Recorded below are the density of states near the Fermi level, band gap and volume per atom of 12 crystals that contain tellurium. Every value was calculated with PBEsol using the unnamed code.

```
crystal     structure  DOS within 0.2 eV of the Fermi level (states/eV per atom)  band gap (eV)  volume per atom (Å³)
CoTe2            Pnnm                                                        0.9           0.00                 20.96
Ga2InCuTe4      I-42m                                                        0.6           0.00                 30.64
In2Co3Te2        R-3m                                                        0.9           0.00                 18.19
SnTeSe           P3m1                                                        0.5           0.00                 26.90
Bi2TeO2        I4/mmm                                                        0.0           0.00                 19.88
Mg2CdWTe6        I4/m                                                        0.7           0.00                 29.39
BeSnPb2Te4       P2/m                                                        0.1           0.00                 28.95
PtTe         P4_2/mmc                                                        0.1           0.00                 26.17
ZrTe        NiAs type                                                        0.4           0.00                 23.15
Hg3SnTe2S2     P4/mmm                                                        0.4           0.00                 24.80
HfTe        NiAs type                                                        0.3           0.00                 22.51
NaCoTeO           R3m                                                        0.7           0.00                 15.63
```

As far as this table goes, the density of states near the Fermi level does not follow the volume per atom in any clear way. Averaged over the 3 crystals that contain cobalt, the volume per atom is 18.26 Å³, against 25.82 Å³ for the others. Mg2CdWTe6 and BeSnPb2Te4 are close in volume per atom, at 29.39 Å³ and 28.95 Å³, yet distinctly apart in density of states near the Fermi level, at 0.7 states/eV per atom and 0.1 states/eV per atom. The volume per atom ranges from 15.63 Å³ for NaCoTeO to 30.64 Å³ for Ga2InCuTe4.